The table below lists maximum zone-centre phonon frequency without LO shift, lattice parameter c and Debye temperature for 16 crystals of space group Pmm2 that contain tungsten, calculated with SevenNet-l3i5 in SevenNet. The column for mean atomic mass is obtained from the formula of each crystal and not from the calculations.

```
crystal    max. phonon at Γ, no LO shift (cm⁻¹)  c (Å)  mean atomic mass (u)  elastic Debye temperature (K)
Ti2VWSi4                                    397  5.009                    55                          426.3
Ti2WMoSi4                                   400  5.131                    61                          402.1
VWCN                                        727  4.921                    65                          620.4
VWN2                                        634  4.894                    66                          464.3
Ti2NbCo8W                                   346  6.708                    70                          393.9
HfTi2WSi4                                   408  5.195                    71                          383.6
Ti2TaWSi4                                   411  5.127                    72                          381.3
WMoN2                                       524  4.991                    77                          404.1
ZrTiW2Si4                                   387  5.242                    77                          317.3
TiNbW2Si4                                   377  5.125                    78                          344.2
HfTiW2Si4                                   386  5.233                    88                          302.8
TiTaW2Si4                                   366  5.122                    89                          316.0
TaWCN                                       593  5.018                    98                          464.1
CuIrW2                                      223  4.800                   156                          244.6
AgIrW2                                      227  4.987                   167                          253.7
PtIrW2                                      181  4.920                   189                          224.5
```

Of all entries, VWCN has the highest Debye temperature (620.4 K) and PtIrW2 the lowest (224.5 K). A higher Debye temperature mostly goes together with a higher maximum zone-centre phonon frequency without LO shift in this table. One departure from this concerns Ti2NbCo8W and ZrTiW2Si4. Although the Debye temperature of Ti2NbCo8W is higher, at 393.9 K against 317.3 K, its maximum zone-centre phonon frequency without LO shift is lower, at 346 cm⁻¹ against 387 cm⁻¹. The tendency is broken by Ti2VWSi4 and Ti2TaWSi4 as well. The Debye temperature is higher for Ti2VWSi4 (426.3 K) than for Ti2TaWSi4 (381.3 K), while the maximum zone-centre phonon frequency without LO shift of Ti2VWSi4 (397 cm⁻¹) is lower than the maximum zone-centre phonon frequency without LO shift of Ti2TaWSi4 (411 cm⁻¹). The 3 crystals that contain vanadium have a mean Debye temperature of 503.7 K. The others have a mean of 340.9 K.